### Density and lattice parameter a of crystals of space group I-42m that contain oxygen

Calculated density and lattice parameter a are tabulated for 15 crystals of space group I-42m that contain oxygen. Calculations were done with PET-MAD-S 1.6 in UPET. The mean atomic mass is not a calculated result. It follows from the formula.

| crystal | density (g/cm³) | a (Å) | mean atomic mass (u) |
|---|---|---|---|
| VCu3O4 | 5.505 | 4.53 | 38.20 |
| GeSn3O8 | 7.094 | 4.95 | 46.40 |
| Na3VO4 | 2.596 | 4.99 | 22.99 |
| Hf3TiO8 | 9.047 | 5.01 | 59.28 |
| Zr2HfTiO8 | 6.753 | 5.03 | 44.73 |
| ZrHf3O8 | 9.360 | 5.07 | 62.89 |
| ZrHf2SnO8 | 8.514 | 5.07 | 57.91 |
| Zr3HfO8 | 7.131 | 5.08 | 48.35 |
| LaYAl2O6 | 5.981 | 5.27 | 37.78 |
| SrAl2SnO6 | 5.739 | 5.29 | 35.63 |
| LuYGa2O6 | 7.683 | 5.33 | 49.93 |
| NaLaTi2O6 | 5.115 | 5.42 | 35.36 |
| SrCaTi2O6 | 4.598 | 5.43 | 31.94 |
| BaCaTi2O6 | 5.091 | 5.52 | 36.91 |
| K3VO4 | 2.401 | 5.58 | 29.03 |

A tendency is seen: as the density rises, the mean atomic mass mostly rises with it. Against this trend, the mean atomic mass of Na3VO4 (22.99 u) is lower than that of K3VO4 (29.03 u), even though the density of Na3VO4 (2.596 g/cm³) is higher than that of K3VO4 (2.401 g/cm³). Although the atoms of K3VO4 are heavier than those of Na3VO4, K3VO4 is the less dense. The reason is the volume per atom: 20.07 Å³ against 14.70 Å³. Density being mass over volume per atom, the larger volume outweighs the heavier atoms. The highest density is found for ZrHf3O8 (9.360 g/cm³), the lowest for K3VO4 (2.401 g/cm³). The mean density is 3.501 g/cm³ for the 3 crystals that contain vanadium and 6.842 g/cm³ for all others.